**Net spin moment per atom and density of states near the Fermi level computed for a set of films that contain titanium**

The table lists the net spin moment per atom and density of states near the Fermi level of 19 films that contain titanium, calculated with r2SCAN in the unnamed code. The geometries had been relaxed with a different method, PBE, prior to these calculations.

| crystal | crystal structure | film | net moment per atom (μB) | DOS within 0.2 eV of the Fermi level (states/eV per atom) |
|---|---|---|---|---|
| Ti3Ag2PdGe3(10-10) | – | 12 Å, Pd at the surface | 0.251 | 0.49 |
| Ti2AlGa(110) | – | 8 Å, Ga at the surface | 0.402 | 0.64 |
| TiNi4Si2Ge(010) | – | 12 Å, Ti at the surface | 0.118 | 0.45 |
| Ti2CuSi(010) | – | 7 Å, Cu at the surface | 0.316 | 0.79 |
| TiAl5Co(001) | – | 13 Å, Ti at the surface | 0.077 | 0.47 |
| TiRuO4(010) | Cmmm | 13.3 Å | 0.332 | 0.31 |
| ZrHf2TiSi4(010) | – | 11 Å, Ti at the surface | 0.194 | 0.48 |
| Ti2AlPt(110) | – | 8 Å, Pt at the surface | 0.352 | 0.83 |
| Ti3TlAg2Ge3(10-10) | – | 12 Å, Tl at the surface | 0.323 | 0.53 |
| TiV3O8(001) | Immm | 9.8 Å | 0.250 | 0.33 |
| TiWCN(11-20) | P3m1 | 4.4 Å | 0.000 | 0.55 |
| Ti3BSe2(001) | – | 9 Å, B at the surface | 0.145 | 0.51 |
| ZrTi3VN5(110) | I4mm | 4.3 Å | 0.190 | 0.49 |
| Ti3ZnAg2Ge3(10-10) | – | 12 Å, Zn at the surface | 0.221 | 0.50 |
| TiVO4(010) | Cmmm | 13.1 Å | 0.167 | 0.29 |
| TiAl2CoPt2(010) | Amm2 | 3.9 Å | 0.070 | 0.75 |
| TiAgGe(10-10) | – | 12 Å, Ag at the surface | 0.332 | 0.44 |
| TiNbO4(100) | I-4m2 | 5.9 Å | 0.057 | 0.19 |
| TiFeB2(100) | Pmn2_1 | 9.1 Å | 0.374 | 0.49 |

Comparing density of states near the Fermi level with net spin moment per atom for these crystals gave no clear tendency in either direction. The calculated net spin moment per atom was largest for Ti2AlGa(110) (0.402 μB) and smallest for TiWCN(11-20) (0.000 μB).